The mean nearest-neighbour distance, effective electron mass and effective hole mass of 9 crystals of two elements are listed in the table below. All values were calculated with PBE+D3(BJ) in GPAW.

| crystal | mean nearest-neighbour distance (Å) | electron mass (mₑ) | hole mass (mₑ) |
|---|---|---|---|
| PCl5 (P2_1/c) | 2.0789 | 1.427 | 3.494 |
| HgO (Pnma) | 2.0636 | 1.165 | 1.264 |
| AlCl3 (C2/m) | 2.3305 | 1.054 | 1.538 |
| SiC (P6_3mc) | 1.8842 | 0.495 | 0.626 |
| CdI2 (CdI2 type) | 2.9971 | 0.454 | 0.675 |
| CdCl2 (Ibam) | 2.5155 | 0.428 | 1.171 |
| PbI2 (P6_3mc) | 3.2381 | 0.330 | 0.722 |
| CsAu (CsCl type) | 3.6817 | 0.242 | 0.171 |
| GaTe (C2/m) | 2.5596 | 0.135 | 0.243 |

The largest mean nearest-neighbour distance in the table is found for CsAu (3.6817 Å), and the smallest mean nearest-neighbour distance for SiC (1.8842 Å). Crystals with a larger mean nearest-neighbour distance tend to have a smaller effective electron mass. The tendency does not hold for PCl5 and SiC. With a mean nearest-neighbour distance of 2.0789 Å, PCl5 exceeds SiC (1.8842 Å), but its effective electron mass, 1.427 mₑ, is larger than that of SiC, 0.495 mₑ.